Listed here are 14 crystals of space group C2 that contain cadmium with their band gap and density, calculated with PBE in VASP 6.6.1. The column for mean atomic mass is derived from the formula alone.

```
crystal,mean atomic mass (u),band gap (eV),density (g/cm³)
Mg10TlCd,46.65,0.000,3.392
TiCdSi2O7,29.86,2.860,4.208
ZnCdP2O7,31.98,3.225,4.445
In2CdTe2Se2,107.88,0.705,5.277
CdGe2SnO7,44.40,1.686,5.486
HfCdSi2O7,41.73,3.635,5.515
MgZn2Cd3Hg2Te8,119.64,0.485,5.785
Zn2CdO3,48.53,0.171,5.839
Cd4IN6Cl,58.00,0.000,6.200
CdSnTeSe,109.42,0.000,6.329
Cd6Te3Se2S,103.94,0.000,6.505
CdHgS2,94.28,0.773,6.563
HgCdSe2,117.74,0.377,7.248
Cd4CuAuSn4,118.50,0.000,8.069
```

Of all entries, Cd4CuAuSn4 has the highest density (8.069 g/cm³). Mg10TlCd has the lowest (3.392 g/cm³). There is a tendency for the density to increase with the mean atomic mass. The tendency does not hold for MgZn2Cd3Hg2Te8 and CdHgS2. Although the mean atomic mass of MgZn2Cd3Hg2Te8 is higher (119.64 u against 94.28 u), its density is lower (5.785 g/cm³ against 6.563 g/cm³). Density is the mean atomic mass divided by the volume per atom. For MgZn2Cd3Hg2Te8, the volume per atom of 34.3 Å³ is above the 23.9 Å³ of CdHgS2. This more than offsets its heavier atoms, so MgZn2Cd3Hg2Te8 is the less dense crystal. Calculated with PBE, band gaps are usually smaller than in measurements. With PBE, calculated volumes are usually slightly too large, which makes the densities slightly too low.